revPBE calculations in GPAW 26.7.0 supply the maximum atomic spin moments for the 7 crystals that contain titanium of this table. Structural relaxation preceded these calculations and used PBE. Unlike the other columns, the mean atomic mass follows directly from the formula.

| crystal | structure | max. spin moment of an atom (μB) | mean atomic mass (u) |
|---|---|---|---|
| Ti2MnOs | Heusler | 0.7 | 85.2 |
| TiCo6SiGe5 | P-6m2 | 0.0 | 61.0 |
| TiCoCu2 | Pmmm | 0.7 | 58.5 |
| TiMnCd2O6 | P4/mmm | 2.6 | 42.4 |
| HfTi2NbO8 | C2/m | 0.3 | 41.3 |
| HfTiV2O8 | Cmm2 | 1.2 | 38.0 |
| Ti3NbO8 | C2/m | 0.1 | 30.4 |

Of the crystals listed, TiMnCd2O6 has the largest maximum atomic spin moment, at 2.6 μB, and TiCo6SiGe5 the smallest, at 0.0 μB. In this table, the mean atomic mass and the maximum atomic spin moment show no clear relation.